Below you will find density of states near the Fermi level and Fermi velocity of 11 crystals of space group Amm2. The numbers come from PBE calculations run in VASP. All structures used here come from an earlier relaxation with PBEsol. The mean atomic mass column is worked out from the formula and is not an output of the calculations.

```
crystal  DOS within 0.2 eV of the Fermi level (states/eV per atom)  mean Fermi velocity (×10⁵ m/s)  mean atomic mass (u)
InCuSn                                                         0.3                            11.1                    99
TaNbB2                                                         0.2                             6.1                    74
CuPS2                                                          0.3                             5.2                    40
Sc2SiGe                                                        0.5                             4.4                    48
Ca2GaSn                                                        0.3                             4.4                    67
CuBiS2                                                         0.3                             4.4                    84
MnWC2                                                          0.4                             3.9                    66
NbMnC2                                                         0.5                             3.6                    43
MnCrC2                                                         0.5                             3.6                    33
TaMnC2                                                         0.5                             3.4                    65
VMnC2                                                          0.7                             2.9                    32
```

The highest Fermi velocity in the table belongs to InCuSn, at 11.1 ×10⁵ m/s, and the lowest to VMnC2, at 2.9 ×10⁵ m/s. Sorting by Fermi velocity mostly sorts by density of states near the Fermi level in reverse: crystals with a higher Fermi velocity generally show a lower density of states near the Fermi level. Sc2SiGe and MnWC2 are a case where it does not hold. Sc2SiGe has 4.4 ×10⁵ m/s for Fermi velocity and MnWC2 has 3.9 ×10⁵ m/s, yet the density of states near the Fermi level of Sc2SiGe is higher, at 0.5 states/eV per atom against 0.4 states/eV per atom. Crystals that contain copper (3 of them) average 6.9 ×10⁵ m/s in Fermi velocity, compared with 4.0 ×10⁵ m/s for the remainder. Going down the group in the series VMnC2 2.9 ×10⁵ m/s, NbMnC2 3.6 ×10⁵ m/s, TaMnC2 3.4 ×10⁵ m/s, the Fermi velocity does not move in one direction all the way.